Below are volume per atom, Debye temperature and shear modulus of 9 crystals with the rock-salt structure, all computed with AM05 in SIESTA 5.4.2.

\begin{tabular}{lrrr}
\hline
crystal & volume per atom (Å³) & elastic Debye temperature (K) & shear modulus (GPa) \\
\hline
TiN & 9.352 & 949.7 & 202.5 \\
TiC & 9.902 & 956.3 & 195.5 \\
TaB & 11.812 & 525.3 & 177.3 \\
ZrN & 11.844 & 682.5 & 163.4 \\
MgO & 9.581 & 920.0 & 124.5 \\
SrO & 17.068 & 449.6 & 62.2 \\
YS & 20.403 & 378.1 & 47.2 \\
LaS & 24.854 & 313.6 & 43.4 \\
KI & 45.314 & 127.3 & 5.7 \\
\hline
\end{tabular}

As Debye temperature rises, volume per atom mostly falls. Compare TiC with TiN. With 956.3 K, TiC has the higher Debye temperature (against 949.7 K), yet its volume per atom of 9.902 Å³ is larger than the 9.352 Å³ of TiN. Of all entries, KI has the largest volume per atom (45.314 Å³) and TiN the smallest (9.352 Å³).